We report calculated distance to the site's neighbours, substitution energy and change in volume per atom for 9 gallium-doped crystals. Calculations used PET-OMat-S in UPET 0.3.1.

```
crystal    crystal structure                                                                defect  mean distance to neighbours (Å)  substitution energy (eV)  change in volume (%)
SrTiO3      cubic perovskite                                            Ga-doped, cell of 40 atoms                             2.00                      5.21                   0.1
ScAlO3                  Pnma                                            Ga-doped, cell of 40 atoms                             2.32                      4.80                  -0.4
SiGeO4                   I-4                                            Ga-doped, cell of 30 atoms                             1.84                      1.51                  -0.3
ScAl2InS6                 R3                                            Ga-doped, cell of 40 atoms                             2.51                      1.36                   0.4
AlPt3                 I4/mcm                                            Ga-doped, cell of 32 atoms                             2.79                      1.01                   0.2
NaAlSi                P4/nmm  Ga-doped, +0.75% biaxial strain in the (001) plane, cell of 24 atoms                             2.60                      0.27                   0.0
Si5GeSn2                Cmm2                                            Ga-doped, cell of 32 atoms                             2.53                      0.00                   0.6
GeSn                    R-3m                                            Ga-doped, cell of 28 atoms                             2.57                     -0.03                  -1.8
AlNiCuRu               F-43m                                            Ga-doped, cell of 32 atoms                             2.56                     -0.67                   0.8
```

A larger distance to the site's neighbours is mostly accompanied by a lower substitution energy. Compared with Ga-doped AlNiCuRu, Ga-doped AlPt3 has a larger distance to the site's neighbours (2.79 Å against 2.56 Å), while its substitution energy is higher (1.01 eV against -0.67 eV). The substitution energy ranges from -0.67 eV for Ga-doped AlNiCuRu to 5.21 eV for Ga-doped SrTiO3. Crystals that contain oxygen (3 in total) show a mean substitution energy of 3.84 eV, compared with 0.32 eV for the others.

Defects are treated in the neutral charge state. Formation energies are given relative to the pure elements as reservoirs.